This entry collects 9 crystals of three elements. For each one I list the density and transverse speed of sound, calculated in LAMMPS at the rigid-ion Morse level.

| crystal | structure | density (g/cm³) | transverse speed of sound (km/s) |
|---|---|---|---|
| Sr3TiO5 | I4/mcm | 4.589 | 2.78 |
| MgZn4O5 | C2/m | 6.642 | 4.09 |
| Mg2ZrO4 | Imma | 4.024 | 3.89 |
| Mg2SnO4 | spinel | 4.731 | 3.22 |
| Mg4Zn3O7 | Imm2 | 5.157 | 4.53 |
| Mg3Zn4O7 | Imm2 | 4.468 | 2.77 |
| GeSnO4 | P-42_1m | 6.649 | 4.58 |
| ZrGe3O8 | Cmmm | 5.914 | 5.04 |
| Sr2MnO3 | C2/c | 4.803 | 2.25 |

On the whole the density goes up with the transverse speed of sound, with some exceptions. Compare Mg2ZrO4 and Sr2MnO3. The transverse speed of sound of Mg2ZrO4 is higher (3.89 km/s against 2.25 km/s), and still its density is lower (4.024 g/cm³ against 4.803 g/cm³). Mg4Zn3O7 and GeSnO4 have nearly the same transverse speed of sound (4.53 km/s and 4.58 km/s), but clearly different densities (5.157 g/cm³ and 6.649 g/cm³).